**Fermi velocity and density of states near the Fermi level of crystals of three elements**

Calculated Fermi velocity and density of states near the Fermi level for 9 crystals of three elements. Method PBE, program unnamed. Structures relaxed beforehand with PBEsol. The mean atomic mass column comes from the formula, not from the calculations.

```
crystal  structure  mean Fermi velocity (×10⁵ m/s)  DOS within 0.2 eV of the Fermi level (states/eV per atom)  mean atomic mass (u)
Cd2TeSe       R-3m                             4.8                                                      0.292                107.85
CuPtTe2     P4/mmm                             8.6                                                      0.569                128.46
MnGaNi2    Heusler                             4.2                                                      0.675                 60.51
LaMnZn2     P4/mmm                             3.8                                                      0.768                 81.15
HfCo2Cu       P3m1                             2.8                                                      0.882                 89.98
NbCo2Cu       P3m1                             3.1                                                      0.892                 68.58
TiCo2Cu       P3m1                             2.5                                                      0.908                 57.32
TaCo2Cu       P3m1                             2.8                                                      0.969                 90.59
Co2CuW        P3m1                             2.7                                                      1.084                 91.31
```

Co2CuW has the highest density of states near the Fermi level in the table, 1.084 states/eV per atom. Cd2TeSe has the lowest, 0.292 states/eV per atom. Crystals with a higher density of states near the Fermi level mostly have a lower Fermi velocity. CuPtTe2 and Cd2TeSe go against the trend. Density of states near the Fermi level: 0.569 states/eV per atom and 0.292 states/eV per atom. Fermi velocity: 8.6 ×10⁵ m/s and 4.8 ×10⁵ m/s, so the Fermi velocity of CuPtTe2 is higher.